For 6 crystals that contain hydrogen, maximum zone-centre phonon frequency without LO shift and band gap were calculated with PBE+D3, using SIESTA. The results are tabulated below.

```json
[
  {"crystal": "AuBiH2F2 (R3m)", "max. phonon at Γ, no LO shift (cm⁻¹)": 1035, "band gap (eV)": 0.0},
  {"crystal": "KNaH2O2 (Pm)", "max. phonon at Γ, no LO shift (cm⁻¹)": 3610, "band gap (eV)": 2.9},
  {"crystal": "Li4AsH (I4_1/a)", "max. phonon at Γ, no LO shift (cm⁻¹)": 1014, "band gap (eV)": 0.8},
  {"crystal": "Li4PH (I4_1/a)", "max. phonon at Γ, no LO shift (cm⁻¹)": 1005, "band gap (eV)": 1.0},
  {"crystal": "KMgH3 (cubic perovskite)", "max. phonon at Γ, no LO shift (cm⁻¹)": 1180, "band gap (eV)": 2.4},
  {"crystal": "CsNaH2O2 (Pm)", "max. phonon at Γ, no LO shift (cm⁻¹)": 3650, "band gap (eV)": 2.5}
]
```

CsNaH2O2 has the highest maximum zone-centre phonon frequency without LO shift, 3650 cm⁻¹. Li4PH has the lowest, 1005 cm⁻¹. As a rule, the band gap is larger in crystals whose maximum zone-centre phonon frequency without LO shift is higher. Compare AuBiH2F2 and Li4PH: maximum zone-centre phonon frequency without LO shift is 1035 cm⁻¹ and 1005 cm⁻¹, band gap is 0.0 eV and 1.0 eV. So AuBiH2F2 has the higher maximum zone-centre phonon frequency without LO shift but the smaller band gap.